### Table of outward shift of the neighbours and maximum shift of a host atom for point defects in crystals that contain nickel

The table lists 10 point defects in crystals that contain nickel. For each, it gives the outward shift of the neighbours and maximum shift of a host atom. The values were calculated with SevenNet-l3i5 in SevenNet.

| crystal | crystal structure | defect | mean outward shift of neighbours (Å) | max. shift of a host atom (Å) |
|---|---|---|---|---|
| Al6NiRu | P-6m2 | Ni-on-Al antisite (next to 7 Al, 1 Ni and 3 Ru), cell of 32 atoms | −0.123 | 0.5 |
| ZrNi2 | cubic Laves | Ni vacancy, cell of 23 atoms | −0.052 | 0.1 |
| Al2NiCuPt | P3m1 | Cu vacancy, cell of 29 atoms | −0.051 | 0.1 |
| NiPt3 | Cu3Au type | Ni-on-Pt antisite, cell of 32 atoms | −0.029 | 0.0 |
| Al5Co4Ni | P4/m | Al vacancy (8-fold site), cell of 29 atoms | −0.027 | 0.0 |
| Co2NiSi6 | P-3m1 | Si vacancy (next to 3 Co, 1 Ni and 6 Si), cell of 35 atoms | −0.013 | 0.0 |
| Co3NiSi8 | Cmmm | Si vacancy (next to 3 Co and 1 Ni), cell of 23 atoms | 0.015 | 0.1 |
| NiS | NiAs type | S-on-Ni antisite, cell of 36 atoms | 0.050 | 0.1 |
| MgNiO2 | R-3m | Ni vacancy, cell of 27 atoms | 0.132 | 0.1 |
| SrNi2As2 | I4/mmm | As vacancy, +1.2% biaxial strain in the (001) plane, cell of 24 atoms | 0.574 | 0.6 |

Of all the crystals, the As vacancy in SrNi2As2 reached the largest outward shift of the neighbours: 0.574 Å. The Ni-on-Al antisite in Al6NiRu had the smallest outward shift of the neighbours: −0.123 Å. In these crystals, the outward shift of the neighbours did not follow the maximum shift of a host atom in any clear way.